Overview of defect formation energy and maximum shift of a host atom in point defects in crystals that contain tin

The values below are defect formation energy and maximum shift of a host atom of 13 point defects in crystals that contain tin, computed with PET-OMAD-S as implemented in UPET.

| crystal | crystal structure | defect | defect formation energy (eV) | max. shift of a host atom (Å) |
|---|---|---|---|---|
| SiGeSn | Pm | Sn-on-Si antisite (next to 2 Ge, 1 Si and 1 Sn), cell of 24 atoms | 0.077 | 0.198 |
| SiGe2Sn | Pm | Ge vacancy (site 6 of 6), cell of 23 atoms | 1.461 | 0.545 |
| MgSnN2 | P-6m2 | Li interstitial, cell of 33 atoms | −0.405 | 0.151 |
| SnPb6Se7 | I4/mmm | Pb vacancy (site 2 of 3), cell of 27 atoms | 2.023 | 0.393 |
| AgSnSe2 | R-3m | Se vacancy, cell of 27 atoms | 1.543 | 0.149 |
| Pd9Sn2Bi | P4/mmm | Sn-on-Pd antisite (site 3 of 4), cell of 24 atoms | 1.354 | 0.029 |
| SnS2 | Fd-3m | H interstitial, cell of 25 atoms | 0.157 | 0.160 |
| Si3Ge2SnC2 | P3m1 | Ge vacancy (site 1 of 2), cell of 31 atoms | 1.632 | 0.504 |
| SiGe3Sn4 | Pm | Ge vacancy (site 3 of 3), cell of 31 atoms | 1.434 | 0.711 |
| Si2GeSn | P3m1 | H interstitial, cell of 33 atoms | 0.732 | 0.693 |
| Si5GeSn6 | Cm | Si vacancy (site 1 of 5), cell of 23 atoms | 0.950 | 1.954 |
| In3Au2Sn | R3m | In interstitial, cell of 25 atoms | 1.579 | 0.230 |
| Cu3AuSn4 | P2/m | Au vacancy, cell of 31 atoms | 0.940 | 0.167 |

The largest maximum shift of a host atom in the table belongs to the Si vacancy in Si5GeSn6 (1.954 Å), the smallest to the Sn-on-Pd antisite in Pd9Sn2Bi (0.029 Å). The defect formation energy does not follow the maximum shift of a host atom in any clear way here. For the 6 crystals that contain germanium, the mean maximum shift of a host atom comes to 0.767 Å. The remaining crystals average 0.183 Å. Neutral defects are assumed throughout, and atoms are exchanged with the pure elements in computing their energies.